Results for point defects in crystals that contain gold: defect formation energy and maximum shift of a host atom

We calculate the defect formation energy and maximum shift of a host atom of 12 point defects in crystals that contain gold with PET-OMAD-S, using UPET, and collect the values in the table below.

\begin{tabular}{lrrrr}
\hline
crystal & crystal structure & defect & defect formation energy (eV) & max. shift of a host atom (Å) \\
\hline
Cu3Au & P-6m2 & Au-on-Cu antisite (next to 12 Cu), cell of 36 atoms & -0.30 & 0.08 \\
NaAu2 & cubic Laves & Na-on-Au antisite, cell of 24 atoms & 0.09 & 0.08 \\
AuPt3 & C2/c & Pt-on-Au antisite, cell of 32 atoms & 0.10 & 0.03 \\
Li2GaAu & F-43m & Au-on-Li antisite (next to 4 Ga and 4 Li), cell of 32 atoms & 0.32 & 0.04 \\
ZnAu & NiAs type & Au-on-Zn antisite, cell of 32 atoms & 0.46 & 0.14 \\
Au5Sn & R32 & Sn vacancy, cell of 23 atoms & 1.13 & 0.08 \\
Al5AuW2 & P4/mmm & Au vacancy, cell of 31 atoms & 1.15 & 0.13 \\
Zr3HfIn6Au6 & I-42m & In vacancy (next to 6 Au, 1 Hf, 2 In and 3 Zr), cell of 31 atoms & 1.50 & 0.31 \\
AuPd3 & Cu3Au type & Au vacancy, cell of 31 atoms & 1.77 & 0.05 \\
Au2PbP2 & Cmcm & P vacancy, cell of 29 atoms & 2.13 & 1.65 \\
CuAu2 & P-3m1 & N interstitial, cell of 28 atoms & 2.36 & 0.22 \\
Au3Pt & Cu3Au type & Au interstitial, cell of 33 atoms & 4.78 & 0.49 \\
\hline
\end{tabular}

The table shows a tendency for the defect formation energy to increase along with the maximum shift of a host atom. The tendency does not hold between the Au-on-Zn antisite in ZnAu and the Au vacancy in AuPd3: the maximum shift of a host atom is 0.14 Å for the Au-on-Zn antisite in ZnAu and 0.05 Å for the Au vacancy in AuPd3, but the defect formation energy is 0.46 eV for the Au-on-Zn antisite in ZnAu and 1.77 eV for the Au vacancy in AuPd3, so the Au-on-Zn antisite in ZnAu has the lower defect formation energy. The maximum shift of a host atom ranges from 0.03 Å for the Pt-on-Au antisite in AuPt3 to 1.65 Å for the P vacancy in Au2PbP2.

Each defect is neutral, and its energy is given for exchange of atoms with the pure elements.